# Crystals that contain fluorine: minimum optical phonon frequency and maximum zone-centre phonon frequency without LO shift

The table below covers 8 crystals that contain fluorine and gives the minimum optical phonon frequency and maximum zone-centre phonon frequency without LO shift of each. PET-OMat-S calculations in UPET supply every value.

| crystal | min. optical phonon at Γ (cm⁻¹) | max. phonon at Γ, no LO shift (cm⁻¹) |
|---|---|---|
| Na2F (CdI2 type) | 111.92 | 220.46 |
| ZrTaF6 (Fm-3m) | 78.36 | 463.67 |
| ZnCoF4 (Cmmm) | 49.07 | 483.68 |
| ZrNbF6 (Fm-3m) | 26.95 | 555.48 |
| HfCoF6 (Fm-3m) | 12.97 | 655.24 |
| CaZnCd2F8 (Immm) | -37.04 | 445.39 |
| Zr2HfCrF12 (R-3m) | -98.73 | 565.90 |
| MnCuF4 (Cmmm) | -175.46 | 403.06 |

The minimum optical phonon frequency varies without any clear dependence on the maximum zone-centre phonon frequency without LO shift. With maximum zone-centre phonon frequencies without LO shift of 555.48 cm⁻¹ and 565.90 cm⁻¹, ZrNbF6 and Zr2HfCrF12 are almost alike in this respect. Their minimum optical phonon frequencies, 26.95 cm⁻¹ and -98.73 cm⁻¹, are not. Read each negative frequency in the table as an imaginary one. It indicates that the structure is not stable in this form.